The following table holds calculated density of states near the Fermi level and work function for 14 films that contain copper. We run all calculations with PBE in SIESTA. We take the structures from an earlier relaxation with PBEsol.

```
crystal,crystal structure,film,DOS within 0.2 eV of the Fermi level (states/eV per atom),work function (eV)
Ni3Cu(111),Cu3Au type,8.1 Å,1.3,5.0
Cu5Au2(100),C2/m,13.1 Å,0.3,4.7
NiCu2Sn(100),Pmn2_1,8.5 Å,0.5,4.5
Al5NiCuPt2(11-20),P3m1,6.1 Å,0.5,4.4
Al4CuPt(110),Cmme,4.4 Å,0.3,4.2
Al4CuRu(100),P2_1/m,4.1 Å,0.7,4.2
Ni2Cu(100),I4/mmm,6.2 Å,1.5,4.1
TiCuRu2(110),P4/mmm,8.7 Å,1.1,4.1
Cu4Pt(001),Immm,6.5 Å,0.4,4.1
CuPtSn2(11-20),P-3m1,6.2 Å,0.4,4.1
ZrTaCu(100),I4mm,5.8 Å,1.1,3.7
HfTiCuRu(110),P4mm,4.4 Å,0.8,3.6
ZrHfCu(100),I4mm,9.5 Å,1.0,3.0
ScCuSi(10-10),–,"11 Å, Sc at the surface",0.3,2.8
```

The density of states near the Fermi level does not follow the work function in any clear way here. For work function, the values run between 2.8 eV for ScCuSi(10-10) and 5.0 eV for Ni3Cu(111). For the 4 crystals that contain nickel, the mean work function is 4.5 eV. For all others it is 3.9 eV.